For 7 crystals that contain scandium, revPBE calculations in SIESTA yield the band gaps shown in the table. We relax all structures with PBE before these calculations. We take the mean atomic mass from the formula. It is not a calculation result.

| crystal | band gap (eV) | mean atomic mass (u) |
|---|---|---|
| ScZnTlC2 (P-4m2) | 0.000 | 67.7 |
| ScAl2Ru3 (P-3m1) | 0.000 | 67.0 |
| Ba2ScNbO6 (P4/mmm) | 0.499 | 50.9 |
| Sr2ScS3F (I4mm) | 1.857 | 47.9 |
| BaSr3Sc2Nb2O12 (P4mm) | 0.738 | 43.4 |
| Sc2Al3GaN6 (P4mm) | 0.773 | 27.1 |
| Sc2AlN3 (Immm) | 0.522 | 26.5 |

The mean atomic mass and the band gap mostly move in opposite directions across the table. The trend fails for Sr2ScS3F against Sc2AlN3: Sr2ScS3F leads in mean atomic mass (47.9 u against 26.5 u), but its band gap is larger (1.857 eV against 0.522 eV). As a rule, revPBE underestimates band gaps relative to measurement.